Using VASP and PBEsol, I worked out the lattice parameter c, formation energy and lattice parameter b of 12 crystals of space group Ama2 that contain arsenic. The results are gathered in the table.

```
crystal         c (Å)  formation energy (eV/atom)  b (Å)
MgGeSbAs       11.778                     -0.0587  8.643
Zn2SnPbSb2As2  12.316                      0.0131  8.632
Cd2SiSnAs4     11.588                     -0.0532  8.452
Zn2SnPbAs4     11.854                     -0.0536  8.327
ZnSnAs2        11.703                     -0.1288  8.270
CuAg2AsSe4      9.957                     -0.0064  8.188
ZnBePb2As4     11.752                      0.0291  8.187
Al2Ga2SbAs2P   11.447                     -0.3026  8.112
Zn2GeSnAs4     11.526                     -0.1002  8.111
Zn2SiSnAs4     11.431                     -0.1023  8.067
MgGa2SiAs4     11.553                     -0.2428  8.034
Ga4As2PN       10.468                     -0.3032  7.540
```

I see a general tendency for the lattice parameter b to be larger when the lattice parameter c is larger. It is a tendency, not a law. The tendency does not hold for MgGa2SiAs4 compared with CuAg2AsSe4. Although the lattice parameter c of MgGa2SiAs4 is larger (11.553 Å against 9.957 Å), its lattice parameter b, 8.034 Å, is smaller than the 8.188 Å of CuAg2AsSe4. The lattice parameters c range from 9.957 Å for CuAg2AsSe4 up to 12.316 Å for Zn2SnPbSb2As2. If I separate the 3 crystals that contain lead from the others, their mean lattice parameter c comes to 11.974 Å, compared with 11.272 Å.